What follows is a table of 8 crystals of space group Fm-3m with their product of resistivity and mean free path and formation energy. None of the values is measured. All were calculated at the PBE level using VASP.

| crystal | resistivity × mean free path (×10⁻¹⁶ Ω m²) | formation energy (eV/atom) |
|---|---|---|
| TaIn3 | 7.9 | 0.68 |
| AlCu3 | 7.2 | -0.17 |
| Ta3Fe | 11.0 | 0.02 |
| K3W | 19.4 | 1.95 |
| Zr3V | 8.4 | 0.17 |
| Cu3Pt | 9.3 | -0.09 |
| YCd3 | 15.5 | -0.28 |
| AuW3 | 7.6 | 0.55 |

We see no systematic link between the product of resistivity and mean free path and the formation energy among these crystals. No crystal in the table exceeds K3W in product of resistivity and mean free path, which reaches 19.4 ×10⁻¹⁶ Ω m² there, and none falls below AlCu3, at 7.2 ×10⁻¹⁶ Ω m².